We calculated density, formation energy and electronic permittivity for 6 crystals of space group I-42d that contain nitrogen. The runs used PBE in VASP 6.6.1. Results are in the table. Mean atomic mass is included for reference. It is derived from the formula alone.

```
crystal,density (g/cm³),formation energy (eV/atom),mean atomic mass (u),electronic relative permittivity
Ge2SiN4,4.889,-0.323,33,5.40
Si2GeN4,4.240,-0.663,26,5.05
ZrSi2N4,4.505,-1.115,29,6.82
MgSiN2,3.093,-1.157,20,4.45
BeSiN2,3.190,-1.225,16,4.58
MgHfN2,6.725,-1.315,58,5.69
```

Sorting by density roughly sorts by electronic permittivity too. A higher density mostly means a higher electronic permittivity. The trend fails for Ge2SiN4 and ZrSi2N4. Of the two, Ge2SiN4 has the higher density, at 4.889 g/cm³ against 4.505 g/cm³. Yet its electronic permittivity of 5.40 is lower than the 6.82 of ZrSi2N4. The electronic permittivity ranges from 4.45 for MgSiN2 to 6.82 for ZrSi2N4.

Measured volumes are usually slightly smaller than those from PBE. The calculated densities are then slightly too low.